We begin with a table of 10 crystals of four elements. It shows the formation energy, density and mean nearest-neighbour distance of each crystal, calculated in MACE with MACE-MPA-0.

| crystal | formation energy (eV/atom) | density (g/cm³) | mean nearest-neighbour distance (Å) |
|---|---|---|---|
| Si4GeSnC2 (Pm) | 0.33 | 4.1 | 2.05 |
| Al2Ga2Sb3P (Pm) | -0.21 | 4.5 | 2.53 |
| Al3GaIn2As6 (Cm) | -0.36 | 4.5 | 2.50 |
| ZnAg2SnS4 (Aem2) | -0.38 | 4.6 | 2.41 |
| Li5HfAs2N (P4/mmm) | -0.79 | 4.7 | 2.24 |
| TaNbCu2S6 (Pmc2_1) | -0.74 | 4.8 | 2.30 |
| ZrHfV2Si4 (Pmm2) | -0.43 | 6.4 | 2.54 |
| Li2PbSb2O7 (I4/mmm) | -1.66 | 6.4 | 2.07 |
| Cd2SiGeO6 (P2_1/c) | -1.73 | 6.9 | 1.93 |
| Y4InAgHg2 (R-3m) | -0.47 | 7.9 | 3.17 |

The density ranges from 4.1 g/cm³ for Si4GeSnC2 to 7.9 g/cm³ for Y4InAgHg2. There is a general tendency for the density to be lower where the formation energy is higher. The tendency does not hold for every pair. Compare ZrHfV2Si4 and Li5HfAs2N: ZrHfV2Si4 has the higher formation energy (-0.43 eV/atom against -0.79 eV/atom), while its density is higher (6.4 g/cm³ against 4.7 g/cm³). Another exception is found when Y4InAgHg2 is compared with Li2PbSb2O7. The formation energy of Y4InAgHg2 is higher, at -0.47 eV/atom compared with -1.66 eV/atom for Li2PbSb2O7, but its density of 7.9 g/cm³ is higher than the value of 6.4 g/cm³ for Li2PbSb2O7.